## Volume per atom and density of elemental crystals

The table below lists the volume per atom and density of 12 elemental crystals, as calculated with RPBE in VASP 6.6.1.

```
crystal       volume per atom (Å³)  density (g/cm³)
Co (P-3m1)                    11.2              8.8
Sn (C2/m)                     28.8              6.8
Bi (Pm-3n)                    33.4             10.4
H (I4/mmm)                    15.8              0.1
Be (diamond)                  15.1              1.0
Ru (P6/mmm)                   14.3             11.7
Cr (hcp)                      12.2              7.1
Mo (fcc)                      16.3              9.8
Ga (Cmce)                     21.2              5.5
B (R-3m)                       7.4              2.4
Nb (hcp)                      18.9              8.1
Si (Ia-3)                     18.7              2.5
```

The volume per atom does not follow the density in any evident way here. The density of a crystal follows from two quantities: the mean atomic mass and the volume per atom. Their ratio, with u and Å³ as units, times 1.6605 gives the density in g/cm³. The highest density is found for Ru and the lowest for H.